## Calculated density and mean nearest-neighbour distance for crystals of space group P-3m1

We calculate the density and mean nearest-neighbour distance of 11 crystals of space group P-3m1 with MACE-MPA-0, running MACE 0.3.16, and collect the results in this table. Unlike the other columns, the mean atomic mass follows from the formula rather than from the calculations.

| crystal | density (g/cm³) | mean nearest-neighbour distance (Å) | mean atomic mass (u) |
|---|---|---|---|
| ScInCu2O4 | 5.3 | 1.933 | 44 |
| ScAl2InO6 | 4.7 | 1.939 | 31 |
| AlGa2N3 | 6.2 | 2.089 | 35 |
| Nb2Pb4O9 | 7.7 | 2.154 | 77 |
| In2O3 | 7.1 | 2.180 | 56 |
| Ti3SbO2 | 6.5 | 2.246 | 50 |
| Ba2SrSn3O9 | 6.6 | 2.247 | 57 |
| Al6CuPt2 | 6.7 | 2.541 | 68 |
| SiSn | 4.4 | 2.559 | 73 |
| BaSrO2 | 5.5 | 2.687 | 64 |
| In3Ir2 | 12.1 | 2.738 | 146 |

As a rule, though not without exceptions, the mean nearest-neighbour distance is larger where the mean atomic mass is higher. Compare Nb2Pb4O9 with Ba2SrSn3O9: Nb2Pb4O9 has a higher mean atomic mass (77 u against 57 u), and still its mean nearest-neighbour distance is smaller (2.154 Å against 2.247 Å). In3Ir2 has the largest mean nearest-neighbour distance in the table, at 2.738 Å, and ScInCu2O4 has the smallest, at 1.933 Å.